## Results for crystals of space group Cm that contain phosphorus: density, formation energy and band gap

Collected below are the density, formation energy and band gap of 10 crystals of space group Cm that contain phosphorus, obtained from PBE calculations carried out with VASP.

```
crystal,density (g/cm³),formation energy (eV/atom),band gap (eV)
Hf5PCN3,12.38,-1.3533,0.00
Nb3AsP2,6.96,-0.9173,0.00
Nb2AsP,7.20,-0.8583,0.00
Al5InAs2P4,3.21,-0.4981,1.10
Al4Ga4As5PN2,4.39,-0.4181,0.41
Al3Ga2SbAs2P2,3.89,-0.3877,0.79
Ga3InAsP3,4.47,-0.3456,0.74
AlGa3Sb3P,4.77,-0.1979,0.00
GaIn4Sb4P,5.27,-0.1306,0.00
In4BP5,4.54,-0.0946,0.29
```

Within this set, Hf5PCN3 shows the highest density and Al5InAs2P4 the lowest. A higher density generally goes along with a smaller band gap in this table. Counter to this trend, the density of Ga3InAsP3 (4.47 g/cm³) is higher than that of Al4Ga4As5PN2 (4.39 g/cm³), and yet the band gap of Ga3InAsP3 (0.74 eV) is larger than that of Al4Ga4As5PN2 (0.41 eV). Despite an almost equal density, 4.47 g/cm³ for Ga3InAsP3 and 4.54 g/cm³ for In4BP5, the two crystals show a distinctly different band gap: 0.74 eV and 0.29 eV, respectively.